**Calculated Fermi velocity and Young's modulus of crystals of three elements**

The table below lists the Fermi velocity and Young's modulus of 10 crystals of three elements, all of which I calculated with HSE06 in the unnamed code.

| crystal | mean Fermi velocity (×10⁵ m/s) | Young's modulus (GPa) |
|---|---|---|
| La2CuPd (P4/mmm) | 4.9 | 47.38 |
| Al2NiPt (Heusler) | 10.5 | 139.03 |
| TaAlCu2 (P4/mmm) | 7.1 | 199.35 |
| TiAlPt2 (P4/mmm) | 5.5 | 233.05 |
| NbRuGe (P-6m2) | 7.5 | 261.49 |
| TaRuGe (P-6m2) | 7.8 | 266.05 |
| HfTi2N (Cmmm) | 4.9 | 272.48 |
| TaW2Mo (Heusler) | 9.5 | 324.32 |
| V2CrFe (Heusler) | 4.3 | 361.72 |
| NbCo2Rh (P4/mmm) | 5.1 | 401.05 |

As far as this table shows, the Young's modulus does not follow the Fermi velocity in any obvious way.